**Table of longitudinal speed of sound, Poisson's ratio and maximum zone-centre phonon frequency without LO shift for crystals that contain tellurium**

Calculations with PBE, carried out in VASP 6.6.1, gave the longitudinal speed of sound, Poisson's ratio and maximum zone-centre phonon frequency without LO shift of 15 crystals that contain tellurium shown in the table.

| crystal | longitudinal speed of sound (km/s) | Poisson's ratio | max. phonon at Γ, no LO shift (cm⁻¹) |
|---|---|---|---|
| Hg3TeS2 (P3m1) | 2.9 | 0.3614 | 253 |
| MgTe (P6_422) | 3.7 | 0.3453 | 286 |
| CaTiTeO2 (P3m1) | 5.0 | 0.3418 | 550 |
| MgCd2Te2S (Imm2) | 3.5 | 0.3417 | 290 |
| Mg4TeSe3 (R3m) | 4.3 | 0.3383 | 314 |
| HfTeO4 (Cmmm) | 6.0 | 0.3138 | 682 |
| MgZn2Te2Se (P3m1) | 3.8 | 0.3069 | 298 |
| SiTeO4 (Cmmm) | 7.5 | 0.3032 | 730 |
| Zn3Te2Se (P3m1) | 3.8 | 0.2850 | 207 |
| ZnTe (P6_422) | 3.7 | 0.2722 | 184 |
| Ga2CdTe4 (I-4) | 2.9 | 0.2477 | 202 |
| TaTe4 (P4/mcc) | 2.8 | 0.2471 | 174 |
| Sn3TeSe2 (P-3m1) | 3.7 | 0.2445 | 146 |
| SrTe (rock salt) | 3.6 | 0.2414 | 111 |
| Ge2SnTe2Se (P3m1) | 3.2 | 0.2233 | 171 |

The maximum zone-centre phonon frequency without LO shift was highest for SiTeO4 (730 cm⁻¹) and lowest for SrTe (111 cm⁻¹). On the whole, the maximum zone-centre phonon frequency without LO shift and the Poisson's ratio rose together: crystals whose maximum zone-centre phonon frequency without LO shift was higher mostly also had a higher Poisson's ratio. An exception was SiTeO4, whose maximum zone-centre phonon frequency without LO shift of 730 cm⁻¹ exceeded the 253 cm⁻¹ of Hg3TeS2, while its Poisson's ratio of 0.3032 was lower than the 0.3614 of Hg3TeS2. Averaged over the 3 crystals that contain oxygen, the maximum zone-centre phonon frequency without LO shift was 654 cm⁻¹, whereas the average over the rest was 220 cm⁻¹.